Calculations with PBE+D3(BJ) in VASP 6.6.1 were performed for 8 point defects in crystals that contain tungsten, and the resulting change in volume per atom, distance to the site's neighbours and maximum gap near the Fermi level are collected in the table below.

| crystal | crystal structure | defect | change in volume (%) | mean distance to neighbours (Å) | max. gap near the Fermi level (eV) |
|---|---|---|---|---|---|
| WMoSe4 | P-6m2 | Nb-doped, cell of 24 atoms | 0.32 | 2.5599 | 0.7 |
| W2SeS3 | P-3m1 | 5.56% F | -0.67 | 2.3083 | 0.5 |
| W2TeS3 | R3m | 8.33% Cl | 0.12 | 2.4824 | 0.6 |
| WS2 | R3m | Cl-doped, cell of 48 atoms | 0.09 | 2.5066 | 0.9 |
| WMoS4 | P-6m2 | Cl-doped, cell of 24 atoms | -0.37 | 2.5086 | 0.6 |
| WSeS | P6_3mc | Br-doped, cell of 24 atoms | 0.18 | 2.6338 | 0.5 |
| W2TeSe3 | P3m1 | Ta-doped, cell of 24 atoms | 0.47 | 2.5734 | 0.6 |
| WMoSe2S2 | P-6m2 | Ta-doped, cell of 24 atoms | 0.70 | 2.5530 | 0.3 |

For most entries, a larger change in volume per atom is accompanied by a larger distance to the site's neighbours. An exception is found in Ta-doped WMoSe2S2 and Br-doped WSeS: Ta-doped WMoSe2S2 has the larger change in volume per atom of the two (0.70 % against 0.18 %), yet its distance to the site's neighbours is smaller than that of Br-doped WSeS (2.5530 Å against 2.6338 Å). Similarly, the tendency is not reproduced in the comparison of W2TeS3 with 8.33% Cl with Cl-doped WMoS4. Of the two, W2TeS3 with 8.33% Cl has the larger change in volume per atom (0.12 %, compared with -0.37 % for Cl-doped WMoS4), while its distance to the site's neighbours (2.4824 Å) is smaller than that of Cl-doped WMoS4 (2.5086 Å). The smallest change in volume per atom is obtained for W2SeS3 with 5.56% F, with -0.67 %, and the largest for Ta-doped WMoSe2S2, with 0.70 %.